## Results for crystals that contain scandium: density, mean nearest-neighbour distance and band gap

We calculate the density, mean nearest-neighbour distance and band gap of 14 crystals that contain scandium with LDA, using Quantum ESPRESSO 7.5, and collect the values in the table below. The mean atomic mass is given by the formula and is not a calculated result.

| crystal | structure | density (g/cm³) | mean atomic mass (u) | mean nearest-neighbour distance (Å) | band gap (eV) |
|---|---|---|---|---|---|
| ScB3N4 | P-43m | 3.7 | 17 | 1.6757 | 2.783 |
| ScAlO3 | R3c | 4.2 | 24 | 1.8967 | 4.760 |
| YScSi2O7 | C2 | 3.9 | 27 | 1.7146 | 4.779 |
| Sc2AlGaO6 | Cm | 4.7 | 28 | 1.8898 | 4.141 |
| ScTi3N4 | Pm-3m | 5.4 | 31 | 2.1157 | 0.000 |
| Sc3GaN4 | P-43m | 4.1 | 33 | 2.0118 | 1.996 |
| Sc2AlGa3N6 | C2/m | 5.9 | 34 | 2.0743 | 2.031 |
| YSc2N3 | P4/mmm | 5.1 | 37 | 2.2282 | 0.000 |
| Sc2InN3 | I4/mmm | 6.0 | 41 | 2.1953 | 0.335 |
| Y2ScGaN4 | R3m | 6.0 | 44 | 2.2668 | 0.455 |
| Sc2AlIn3N6 | P31m | 5.5 | 45 | 2.0015 | 1.555 |
| ScFeAsO | P4/nmm | 6.1 | 48 | 2.1711 | 0.000 |
| Sc3InN | Pm-3m | 5.3 | 53 | 2.3651 | 0.000 |
| ScPd | CsCl type | 7.5 | 76 | 2.7954 | 0.000 |

The mean nearest-neighbour distance hardly separates ScTi3N4 (2.1157 Å) from Sc2AlGa3N6 (2.0743 Å), yet their band gap does: 0.000 eV against 2.031 eV. The mean nearest-neighbour distance and the band gap largely run against each other: a larger mean nearest-neighbour distance usually comes with a smaller band gap. Compared with ScTi3N4, Y2ScGaN4 has a larger mean nearest-neighbour distance, 2.2668 Å against 2.1157 Å, but a band gap that is larger, 0.455 eV against 0.000 eV. The mean band gap is 3.420 eV among the 4 crystals that contain oxygen and 0.915 eV among the others.